### Table of effective electron mass, effective hole mass and band gap for crystals of three elements

We calculated the effective electron mass, effective hole mass and band gap of 8 crystals of three elements with LDA+SOC in GPAW. The results are collected in the table. The crystal structures were relaxed beforehand with r2SCAN. Unlike the other columns, the mean atomic mass requires no calculation beyond the formula.

```
crystal,electron mass (mₑ),hole mass (mₑ),band gap (eV),mean atomic mass (u)
Na3BS3 (C2/c),1.388,1.780,2.380,25
InBN2 (P-4m2),0.166,0.314,0.815,38
Na3BSe3 (C2/c),1.317,1.421,1.915,45
Ga2AsP (Pmn2_1),0.059,0.128,0.856,61
KSnP (P6_3mc),0.127,0.373,0.662,63
Al2TeSe4 (I4/m),0.625,1.030,1.264,71
KGeI3 (R3m),0.260,0.248,0.902,98
CsGeI3 (R3m),0.238,0.170,0.780,117
```

In general, the effective hole mass is larger where the effective electron mass is larger. KGeI3 and KSnP run against this tendency. The effective electron mass is 0.260 mₑ for KGeI3 and 0.127 mₑ for KSnP, but the effective hole mass of KGeI3, 0.248 mₑ, is smaller than that of KSnP, 0.373 mₑ.

Among these crystals, the effective hole mass is largest for Na3BS3, at 1.780 mₑ, and smallest for Ga2AsP, at 0.128 mₑ. Averaged over the 3 crystals that contain boron, the effective hole mass is 1.172 mₑ, compared with 0.390 mₑ for the rest.